The table below lists the density and formation energy of 9 crystals of space group C222, which I calculated with PBE in CP2K. The column with the mean atomic mass is determined by the formula of each crystal rather than by the calculations.

```
crystal	density (g/cm³)	formation energy (eV/atom)	mean atomic mass (u)
Zr2GeO6	2.830	-2.605	39.0
ZrGe2O6	3.096	-2.040	36.9
ZrTiGe2O8	4.664	-2.286	34.4
Sc3Ge2SbTe4Se4	5.219	-0.784	87.7
Zr2HfSiO8	5.529	-3.136	43.1
Zr2HfGeO8	5.699	-2.921	46.8
Zr2HfSnO8	5.777	-2.929	50.6
Ni2WMoSi8	6.450	0.009	51.8
Li2TaNb3In2N8	7.654	-0.578	51.0
```

The lowest density in this set is that of Zr2GeO6 (2.830 g/cm³), and the highest is that of Li2TaNb3In2N8 (7.654 g/cm³). Looking at the mean atomic masses and densities together, a higher mean atomic mass is mostly accompanied by a higher density. The tendency does not hold for Sc3Ge2SbTe4Se4 and Zr2HfSnO8. The mean atomic mass of Sc3Ge2SbTe4Se4 is higher (87.7 u, against 50.6 u for Zr2HfSnO8). Its density is lower (5.219 g/cm³, against 5.777 g/cm³). Density is the mean atomic mass divided by the volume per atom. The volume per atom is 27.911 Å³ for Sc3Ge2SbTe4Se4 and 14.555 Å³ for Zr2HfSnO8, so Sc3Ge2SbTe4Se4 ends up less dense even though its atoms are heavier. I also find the tendency broken for Zr2GeO6 and ZrTiGe2O8. Here Zr2GeO6 has a mean atomic mass of 39.0 u and ZrTiGe2O8 one of 34.4 u, so the mean atomic mass of Zr2GeO6 is higher, but the density of Zr2GeO6 is lower, at 2.830 g/cm³ against 4.664 g/cm³. I attribute the lower density of Zr2GeO6 to the space its atoms occupy. Its volume per atom is 22.887 Å³, while that of ZrTiGe2O8 is 12.234 Å³, and this difference more than offsets the higher mean atomic mass of Zr2GeO6. The density rises steadily as one element is replaced by the next heavier member of its group (Zr2HfSiO8 5.529 g/cm³, Zr2HfGeO8 5.699 g/cm³, Zr2HfSnO8 5.777 g/cm³).